For 11 point defects in crystals that contain zinc, maximum atomic spin moment and defect formation energy were calculated with PBEsol using Quantum ESPRESSO and are tabulated below.

```
crystal,crystal structure,defect,max. spin moment of an atom (μB),defect formation energy (eV)
ZnCu2GeS4,I-42m,"Ge vacancy, cell of 31 atoms",0.0,3.307
MgZnO2,R-3m,"Zn vacancy, +2.4% biaxial strain in the (0001) plane, cell of 27 atoms",0.2,4.858
ZnSiN2,P3m1,"Cu interstitial, cell of 37 atoms",0.2,2.167
Mg6ZnO7,C2/m,"Mg vacancy (site 2 of 3), cell of 41 atoms",0.2,8.040
Mg3ZnO4,R-3m,"Zn vacancy, cell of 31 atoms",0.2,5.457
Zn2GeSnO6,R3,"Sn vacancy, cell of 39 atoms",0.3,9.343
MgZn3O4,I-42m,"Zn vacancy (site 2 of 2), cell of 31 atoms",0.3,5.682
ZnAl2O4,spinel,"Zn vacancy, cell of 27 atoms",0.4,6.501
Mg2ZnO3,Cc,"Zn vacancy, cell of 35 atoms",0.4,6.338
Mn2ZnTe3,P-3m1,"Mn-on-Te antisite (next to 3 Mn and 3 Zn), cell of 24 atoms",3.7,2.033
MnZnTe2,R3m,"Te-on-Mn antisite, cell of 28 atoms",4.2,0.448
```

Of all entries, the Sn vacancy in Zn2GeSnO6 has the highest defect formation energy and the Te-on-Mn antisite in MnZnTe2 the lowest defect formation energy, at 9.343 eV and 0.448 eV. No clear link between maximum atomic spin moment and defect formation energy appears in these data. Mean defect formation energy: 6.603 eV for the 7 crystals that contain oxygen, 1.989 eV for the rest. The defects are neutral, and their energies refer to atoms exchanged with the pure elements.